We ran PET-OMAD-S calculations in UPET 0.3.1 for 10 crystals of the Cu3Au type. The table shows the resulting Debye temperature, Grüneisen parameter and lattice parameter a.

```
crystal  elastic Debye temperature (K)  Grüneisen parameter at 300 K  a (Å)
Ag3Pb                            157.3                          2.60  4.259
InPt3                            243.9                          2.62  3.991
Al3In                            248.3                          0.22  4.208
AgPd3                            258.9                          2.47  3.915
LiCu3                            356.2                          1.75  3.574
AlCu3                            380.4                          2.77  3.630
HfRh3                            381.2                          2.13  3.890
ZrRh3                            411.9                          2.42  3.901
TiRh3                            481.5                          2.08  3.797
Ir3Ru                            493.5                          2.54  3.813
```

In Debye temperature, Ag3Pb sits at the bottom with 157.3 K. Ir3Ru sits at the top with 493.5 K. Crystals with a larger lattice parameter a mostly have a lower Debye temperature. ZrRh3 and LiCu3 break the trend. With 3.901 Å, the lattice parameter a of ZrRh3 is larger than the 3.574 Å of LiCu3. The Debye temperature of ZrRh3 is higher, though: 411.9 K against 356.2 K. The same holds for Ir3Ru and AlCu3. Ir3Ru has a larger lattice parameter a than AlCu3 (3.813 Å and 3.630 Å). Its Debye temperature, however, is higher (493.5 K and 380.4 K). The Debye temperature goes down with each step down the group. The values are TiRh3 481.5 K, ZrRh3 411.9 K, HfRh3 381.2 K.